Table of formation energy, band gap and mean nearest-neighbour distance for crystals that contain lithium

We computed the formation energy, band gap and mean nearest-neighbour distance of 6 crystals that contain lithium with RPBE+D3 in VASP 6.6.1. The values are listed below. No calculation is needed for the mean atomic mass, which follows from the formula.

| crystal | formation energy (eV/atom) | band gap (eV) | mean atomic mass (u) | mean nearest-neighbour distance (Å) |
|---|---|---|---|---|
| LiMgBi (P4/nmm) | -0.46 | 0.00 | 80.1 | 2.88 |
| LiAlSi (P4/nmm) | -0.18 | 0.00 | 20.7 | 2.57 |
| LiSnP (P4/nmm) | -0.08 | 0.00 | 52.2 | 2.48 |
| Li3Sb (P6_3/mmc) | -0.63 | 0.47 | 35.6 | 2.68 |
| CaLiBi (P4/nmm) | -0.87 | 0.76 | 85.3 | 3.03 |
| KLiH2Se2 (P-4m2) | -0.56 | 2.33 | 34.3 | 2.03 |

- In most cases, a higher mean atomic mass goes together with a larger mean nearest-neighbour distance.
- A comparison of LiSnP with LiAlSi runs against this tendency: LiSnP has a higher mean atomic mass (52.2 u against 20.7 u), and yet its mean nearest-neighbour distance, 2.48 Å, is smaller than the 2.57 Å of LiAlSi.
- Among the crystals in the table, CaLiBi has the largest mean nearest-neighbour distance (3.03 Å) and KLiH2Se2 has the smallest mean nearest-neighbour distance (2.03 Å).